## Calculated longitudinal speed of sound and Poisson's ratio of crystals that contain silicon

This table lists 8 crystals that contain silicon together with their longitudinal speed of sound and Poisson's ratio, each computed with rigid-ion Morse as implemented in LAMMPS 22 Jul 2025.

```
crystal,structure,longitudinal speed of sound (km/s),Poisson's ratio
TiSiO4,P2,4.47,0.051
MgZn3Si2Ge2O12,P1,5.13,0.252
Mg3ZnSi4O12,C2,7.23,0.254
TiSiGe2O8,Pmmn,9.56,0.269
SiGe2SnO8,C2/m,8.77,0.277
Si2GeSnO8,P-1,9.13,0.284
SiGe2SnO8,Pmmm,8.69,0.285
Si2GeSnO8,C2/m,9.13,0.293
```

Values of the Poisson's ratio range from 0.051 for TiSiO4 to 0.293 for Si2GeSnO8 (C2/m). A higher Poisson's ratio is, for the most part, accompanied by a higher longitudinal speed of sound. Comparing SiGe2SnO8 (Pmmm) with TiSiGe2O8 illustrates a departure from the trend. With a Poisson's ratio of 0.285 against 0.269, SiGe2SnO8 (Pmmm) might be expected to follow the pattern, yet its longitudinal speed of sound of 8.69 km/s is lower than the 9.56 km/s found for TiSiGe2O8.